### Computed lattice parameter a and density in crystals with the fluorite structure

This table gives calculated values of the lattice parameter a and density for 16 crystals with the fluorite structure. The calculations used r2SCAN as implemented in VASP. The mean atomic mass in the table is not a result of the calculations but follows directly from the chemical formula.

```
crystal	mean atomic mass (u)	a (Å)	density (g/cm³)
CrO2	28.0	4.678	5.5
TiO2	26.6	4.803	4.8
HfO2	70.2	5.034	11.0
SnO2	50.2	5.076	7.7
ZrO2	41.1	5.090	6.2
NiSi2	38.3	5.384	4.9
CaF2	26.0	5.447	3.2
AlCu2	51.4	5.635	5.7
ZnS2	43.2	6.015	4.0
NbP2	51.6	6.024	4.7
TiHg2	149.7	6.452	11.1
PtSn2	144.2	6.478	10.6
PtSb2	146.2	6.596	10.2
SiSn2	88.5	6.767	5.7
SnSe2	92.2	6.813	5.8
AuSb2	146.8	6.837	9.2
```

Among these crystals, the density is highest for TiHg2 and lowest for CaF2, at 11.1 g/cm³ and 3.2 g/cm³ respectively. The mean atomic mass generally follows the density. A higher density usually comes with a higher mean atomic mass, though not in every case. One counterexample is ZrO2, whose density of 6.2 g/cm³ is higher than that of NbP2 (4.7 g/cm³), although its mean atomic mass, 41.1 u, is lower than the 51.6 u of NbP2. NbP2 is less dense than ZrO2 even though its atoms are heavier. The reason is the volume per atom, which is 18.26 Å³ for NbP2 and 10.99 Å³ for ZrO2. Since density is mean atomic mass divided by this volume, the larger volume outweighs the heavier atoms. HfO2 and TiHg2 have nearly the same density (11.0 g/cm³ and 11.1 g/cm³) but clearly different values of the mean atomic mass: 70.2 u and 149.7 u. The series TiO2 4.8 g/cm³, ZrO2 6.2 g/cm³, HfO2 11.0 g/cm³ differs only in one element, taken from successive rows of the same group. The density rises with each step.